**Computed volume per atom, minimum direct gap and density for a set of crystals of three elements**

For each of the 11 crystals of three elements below, the volume per atom, minimum direct gap and density were calculated with WC, using SIESTA.

```json
[
  {"crystal": "ZrNF", "structure": "half-Heusler", "volume per atom (Å³)": 11.520, "minimum direct gap (eV)": 3.704, "density (g/cm³)": 5.97},
  {"crystal": "Ta3VSe10", "structure": "Amm2", "volume per atom (Å³)": 31.942, "minimum direct gap (eV)": 0.252, "density (g/cm³)": 5.14},
  {"crystal": "ZrTiO4", "structure": "P-4m2", "volume per atom (Å³)": 10.432, "minimum direct gap (eV)": 2.410, "density (g/cm³)": 5.39},
  {"crystal": "Al2GaAs3", "structure": "P3m1", "volume per atom (Å³)": 23.263, "minimum direct gap (eV)": 1.046, "density (g/cm³)": 4.15},
  {"crystal": "AlCuO2", "structure": "P6_3/mmc", "volume per atom (Å³)": 9.967, "minimum direct gap (eV)": 2.622, "density (g/cm³)": 5.10},
  {"crystal": "ScBiO3", "structure": "R-3c", "volume per atom (Å³)": 13.041, "minimum direct gap (eV)": 2.009, "density (g/cm³)": 7.69},
  {"crystal": "Ca3SiSe", "structure": "P3m1", "volume per atom (Å³)": 27.775, "minimum direct gap (eV)": 0.797, "density (g/cm³)": 2.72},
  {"crystal": "Pb3SeS2", "structure": "P-3m1", "volume per atom (Å³)": 26.998, "minimum direct gap (eV)": 0.300, "density (g/cm³)": 7.84},
  {"crystal": "Ta3VO10", "structure": "Amm2", "volume per atom (Å³)": 16.211, "minimum direct gap (eV)": 2.004, "density (g/cm³)": 5.52},
  {"crystal": "ScInO3", "structure": "P6_3/mmc", "volume per atom (Å³)": 12.882, "minimum direct gap (eV)": 2.175, "density (g/cm³)": 5.36},
  {"crystal": "MgCdTe2", "structure": "P3m1", "volume per atom (Å³)": 34.218, "minimum direct gap (eV)": 1.320, "density (g/cm³)": 4.75}
]
```

MgCdTe2 has the largest volume per atom in the table, at 34.218 Å³, while AlCuO2 has the smallest, at 9.967 Å³. Crystals with a larger minimum direct gap generally have a smaller volume per atom, though not without exception. Compare MgCdTe2 and Pb3SeS2: the minimum direct gap is larger for MgCdTe2 (1.320 eV as opposed to 0.300 eV), yet the volume per atom of MgCdTe2 is larger, at 34.218 Å³ against 26.998 Å³. The 5 crystals that contain oxygen have a mean volume per atom of 12.507 Å³. For the remainder the mean is 25.953 Å³.